For 16 point defects in crystals that contain germanium, we calculated change in volume per atom, density of states near the Fermi level and distance to the site's neighbours with PBEsol as implemented in GPAW, and the results are collected below.

| crystal | crystal structure | defect | change in volume (%) | DOS within 0.4 eV of the Fermi level (states/eV per atom) | mean distance to neighbours (Å) |
|---|---|---|---|---|---|
| SrPtGe3 | I4mm | 20% Ca | -0.70 | 0.3 | 3.3821 |
| PdPtSiGe | Pmn2_1 | 12.5% Ga | -0.23 | 0.3 | 2.6642 |
| Ge7C | P3m1 | 3.57% Ga | -0.13 | 0.1 | 2.3941 |
| Ge5Sn3 | Pm | 16.7% Ga | -2.79 | 0.2 | 2.4875 |
| GeSn | Pmma | 25% In | -1.39 | 0.2 | 2.7176 |
| Ge | diamond | 6.25% Al | 0.52 | 0.2 | 2.4515 |
| WMoSi2Ge2 | P4mm | 25% Ga | 0.20 | 0.3 | 2.6746 |
| Ge3C | P3m1 | Sb-doped, cell of 36 atoms | 1.92 | 0.2 | 2.5454 |
| Si2Ge3C | P3m1 | Sb-doped, cell of 24 atoms | 3.01 | 0.2 | 2.5621 |
| Mo3Ge | Pm-3n | 8.33% W | 0.15 | 0.5 | 2.8523 |
| NbMoGe4 | Pmc2_1 | 6.25% Sn | 1.70 | 0.4 | 2.8745 |
| Si3Ge4C | R3m | Sn-doped, cell of 32 atoms | 1.91 | 0.1 | 2.5209 |
| Si8GeC7 | Pm | 14.3% As | 12.46 | 0.1 | 2.7419 |
| Si3GeC2 | Pmm2 | B-doped, cell of 24 atoms | -2.75 | 0.1 | 1.6885 |
| TaGe2 | P6_222 | As-doped, cell of 27 atoms | 0.12 | 0.3 | 2.7838 |
| Pt3Ge2 | Cmcm | 8.33% Bi | 2.48 | 0.4 | 2.7276 |

For these crystals, the change in volume per atom does not follow the distance to the site's neighbours in any consistent way. Although GeSn with 25% In and Si8GeC7 with 14.3% As share nearly the same distance to the site's neighbours, 2.7176 Å and 2.7419 Å, their changes in volume per atom of -1.39 % and 12.46 % are clearly different.